Point defects in crystals that contain niobium: defect formation energy, outward shift of the neighbours and maximum shift of a host atom

Calculated defect formation energy, outward shift of the neighbours and maximum shift of a host atom of 15 point defects in crystals that contain niobium. Method PET-MAD-S 1.6, program UPET 0.3.1.

```
crystal     crystal structure                                                             defect  defect formation energy (eV)  mean outward shift of neighbours (Å)  max. shift of a host atom (Å)
ZrNbCN                   P3m1                                       Nb vacancy, cell of 35 atoms                          5.53                                  0.11                           0.14
NbSiC2                 P6_3mc                                 C-on-Si antisite, cell of 32 atoms                          4.86                                 -0.19                           0.29
TaNbC                    P3m1                                       Nb vacancy, cell of 26 atoms                          4.58                                  0.09                           0.09
TaNb3C4                 Pm-3m                                       Nb vacancy, cell of 31 atoms                          4.01                                 -0.02                           0.05
NbMoAs2                 P-3m1                  As-on-Nb antisite (site 2 of 2), cell of 32 atoms                          3.66                                  0.04                           0.26
Nb3Bi                   Pm-3n                                       Bi vacancy, cell of 31 atoms                          3.64                                 -0.07                           0.08
NbW2Mo                   C2/m                                        W vacancy, cell of 31 atoms                          3.36                                 -0.01                           0.08
HfTiNb2Si4                R3m                                       Hf vacancy, cell of 31 atoms                          3.19                                 -0.30                           0.33
TaNb7N8                  Fmm2                         Nb vacancy (site 1 of 4), cell of 31 atoms                          2.95                                  0.10                           0.12
NbCu2             cubic Laves                                       Cu vacancy, cell of 23 atoms                          2.15                                 -0.09                           0.10
Ti7NbN8                  C2/m                          N vacancy (site 4 of 4), cell of 31 atoms                          1.95                                  0.02                           0.04
NbAl10Mo                 P312                         Al vacancy (site 5 of 5), cell of 35 atoms                          1.77                                 -0.04                           0.12
TaNbAl6                  C2/m  Ta-on-Al antisite (next to 8 Al, 2 Nb and 2 Ta), cell of 24 atoms                          1.08                                  0.01                           0.08
TaNbCN                    R3m                                  C-on-N antisite, cell of 28 atoms                          1.05                                 -0.07                           0.07
TaNb2N3                 P-6m2                                Ta-on-Nb antisite, cell of 24 atoms                          0.00                                 -0.02                           0.02
```

Of all entries, the Nb vacancy in ZrNbCN has the largest outward shift of the neighbours and the Hf vacancy in HfTiNb2Si4 the smallest outward shift of the neighbours, with 0.11 Å and -0.30 Å. In this table, defect formation energy does not follow outward shift of the neighbours in any clear way.

Defect energies are for neutral defects, with atoms exchanged with the pure elements.